### A comparison of crystals of space group Pmmn by density, mean nearest-neighbour distance and effective electron mass

I used the unnamed code with r2SCAN to calculate the density, mean nearest-neighbour distance and effective electron mass for 7 crystals of space group Pmmn. The table gives the values I obtained.

```
crystal  density (g/cm³)  mean nearest-neighbour distance (Å)  electron mass (mₑ)
Ta2O5               7.59                               1.9014                0.48
BaSrO4              5.25                               1.8675                0.59
Nb2O5               4.49                               1.8554                0.68
ZrTiO4              5.31                               1.9800                1.02
MgCo2O4             5.16                               1.9088                1.14
ZrTiS4              3.15                               2.4172                1.23
ZrTiSe4             4.72                               2.5482                1.26
```

I found the largest effective electron mass for ZrTiSe4, at 1.26 mₑ, while the smallest belongs to Ta2O5, at 0.48 mₑ. When I compared the effective electron mass with the mean nearest-neighbour distance, a larger effective electron mass was most of the time linked to a larger mean nearest-neighbour distance.

I noticed at least one case that does not fit. With 0.68 mₑ, the effective electron mass of Nb2O5 is larger than the 0.48 mₑ of Ta2O5, but the mean nearest-neighbour distance of Nb2O5 is smaller, at 1.8554 Å against 1.9014 Å. The crystals ZrTiO4 1.02 mₑ, ZrTiS4 1.23 mₑ, ZrTiSe4 1.26 mₑ differ only in one element, which moves down a group. Along this series the effective electron mass increases every time.